### Energy above the bulk, mean nearest-neighbour distance, layer spacing and band gap for a set of sheets that contain tungsten

All values in the table are calculated. They cover the energy above the bulk, mean nearest-neighbour distance, layer spacing and band gap of 10 sheets that contain tungsten and come from PBE+D3(BJ) runs in VASP.

| crystal | form | energy above the bulk (J/m²) | mean nearest-neighbour distance (Å) | layer spacing (Å) | band gap (eV) |
|---|---|---|---|---|---|
| Au2WS4 | 3 layers | 0.38 | 2.328 | 5.1669 | 0.8 |
| WS3 | 2 layers | 0.43 | 2.204 | 5.6300 | 1.1 |
| NbW2SeS5 | 2 layers | 0.63 | 2.425 | 5.9908 | 0.0 |
| ReWMo2S8 | 2 layers | 0.59 | 2.400 | 6.0309 | 0.0 |
| W2Mo2SeS7 | 2 layers | 0.57 | 2.413 | 6.1187 | 1.1 |
| WPBr | 5 layers | 1.21 | 2.498 | 6.1621 | 0.0 |
| VWTeS3 | 2 layers | 0.65 | 2.421 | 6.2132 | 0.0 |
| W2TeS3 | 4 layers | 0.71 | 2.458 | 6.4093 | 0.0 |
| NbW3Te6Se2 | 2 layers | 0.61 | 2.683 | 13.3194 | 0.0 |
| W4Te7Se | 2 layers | 0.58 | 2.721 | 13.5715 | 0.0 |

W4Te7Se has the largest layer spacing in the table (13.5715 Å), and Au2WS4 the smallest layer spacing (5.1669 Å). Crystals with a larger layer spacing tend to have a larger mean nearest-neighbour distance as well. Compare W2Mo2SeS7 and NbW2SeS5: 6.1187 Å against 5.9908 Å for the layer spacing, but 2.413 Å against 2.425 Å for the mean nearest-neighbour distance, so the mean nearest-neighbour distance of W2Mo2SeS7 is smaller despite its larger layer spacing. Splitting the table, the 7 crystals that contain sulfur give a mean layer spacing of 5.9371 Å, the remainder 11.0177 Å.